The following table summarises calculated gap between filled and empty levels, outward shift of the neighbours and maximum shift of a host atom for 7 point defects in crystals that contain sulfur, obtained with PBEsol in VASP.

```
crystal   crystal structure                                                                     defect  gap between filled and empty levels (eV)  mean outward shift of neighbours (Å)  max. shift of a host atom (Å)
PtS2                      –                                  S-on-Pt antisite, sheet, cell of 36 atoms                                       0.8                                  0.07                            0.1
PdS2                      –                                  S-on-Pd antisite, sheet, cell of 24 atoms                                       1.0                                  0.11                            0.2
Sn4Se3S5                 Cm                           S-on-Se antisite (site 2 of 2), cell of 24 atoms                                       0.6                                 -0.01                            0.0
BaS3                P-42_1m                                               Ba vacancy, cell of 31 atoms                                       0.0                                  0.02                            0.2
Cd4SeS3                P3m1                           Se-on-S antisite (site 2 of 3), cell of 32 atoms                                       0.7                                  0.08                            0.1
VCu3S4                I-42m                                 Cu vacancy (site 1 of 2), cell of 31 atoms                                       0.0                                 -0.04                            0.1
Ag2S                   Cmcm  Ag-on-S antisite, −1% biaxial strain in the (001) plane, cell of 24 atoms                                       0.0                                  0.02                            1.0
```

On the whole, the outward shift of the neighbours follows the gap between filled and empty levels, with crystals of larger gap between filled and empty levels mostly showing a larger outward shift of the neighbours. A counterexample is provided by the S-on-Se antisite in Sn4Se3S5, whose gap between filled and empty levels of 0.6 eV is larger than the 0.0 eV of the Ba vacancy in BaS3, while its outward shift of the neighbours of -0.01 Å is smaller than that of the Ba vacancy in BaS3, which is 0.02 Å.